The table below lists the calculated elastic constant C13, Poisson's ratio, longitudinal speed of sound and transverse speed of sound of 10 crystals of three elements. All values were obtained with PET-OMat-S in UPET.

\begin{tabular}{lrrrrr}
\hline
crystal & structure & C13 (GPa) & Poisson's ratio & longitudinal speed of sound (km/s) & transverse speed of sound (km/s) \\
\hline
In2AuSb3 & P-3m1 & 44.92 & 0.3909 & 2.739 & 1.159 \\
Cr5AlSi4 & P4/mmm & 108.45 & 0.3777 & 5.742 & 2.545 \\
InAgSe2 & R-3m & 44.43 & 0.3726 & 3.473 & 1.565 \\
NiAgRu2 & I4/mmm & 170.63 & 0.3673 & 5.104 & 2.337 \\
NiAuSn2 & P3m1 & 70.88 & 0.3500 & 3.569 & 1.714 \\
Mg3HgS4 & P3m1 & 38.15 & 0.3468 & 4.742 & 2.297 \\
ZnSiN2 & R-3m & 97.87 & 0.3419 & 7.525 & 3.688 \\
Mg3ZnSe4 & R-3m & 33.22 & 0.2845 & 4.673 & 2.565 \\
ScIn2N3 & P-3m1 & 89.17 & 0.2645 & 6.543 & 3.702 \\
ZrVN2 & P4/mmm & 105.93 & 0.2632 & 8.001 & 4.535 \\
\hline
\end{tabular}

The values of the Poisson's ratio span from 0.2632, found for ZrVN2, to 0.3909, found for In2AuSb3. In general, the transverse speed of sound is lower where the Poisson's ratio is higher, although the trend is not strict. Compare Cr5AlSi4 with NiAuSn2. The Poisson's ratio is higher for Cr5AlSi4 (0.3777 against 0.3500), but the transverse speed of sound of Cr5AlSi4 is higher (2.545 km/s against 1.714 km/s). With an almost equal Poisson's ratio, 0.3468 for Mg3HgS4 and 0.3419 for ZnSiN2, the two crystals still differ clearly in their transverse speed of sound: 2.297 km/s against 3.688 km/s.